Table: volume per atom and elastic constant C12 of crystals that contain silicon

I've put the volume per atom and elastic constant C12 of 11 crystals that contain silicon into the table below. The figures come from optB88-vdW calculations run in VASP 6.6.1. Just to be clear, the mean atomic masses are not computed results but are simply derived from the formulae.

| crystal | structure | mean atomic mass (u) | volume per atom (Å³) | C12 (GPa) |
|---|---|---|---|---|
| SiSn | wurtzite | 73 | 28.06 | 33 |
| SiGe | zinc blende | 50 | 21.86 | 46 |
| SiGe | wurtzite | 50 | 21.85 | 39 |
| ZrPtSi | half-Heusler | 105 | 19.28 | 123 |
| HfPtSi | half-Heusler | 134 | 18.94 | 131 |
| TiPtSi | half-Heusler | 90 | 17.13 | 135 |
| NbNiSi | half-Heusler | 60 | 15.21 | 134 |
| TaNiSi | half-Heusler | 89 | 15.19 | 143 |
| CoSi2 | fluorite | 38 | 12.91 | 143 |
| MnAlCoSi | F-43m | 42 | 11.20 | 136 |
| SiC | wurtzite | 20 | 10.51 | 98 |

- The series TiPtSi 135 GPa, ZrPtSi 123 GPa, HfPtSi 131 GPa shows no consistent trend in elastic constant C12 down the group.
- In most cases a higher elastic constant C12 goes with a smaller volume per atom, although there are exceptions.
- TiPtSi goes against this: its elastic constant C12 is higher than that of SiC (135 GPa against 98 GPa), yet its volume per atom is larger (17.13 Å³ against 10.51 Å³).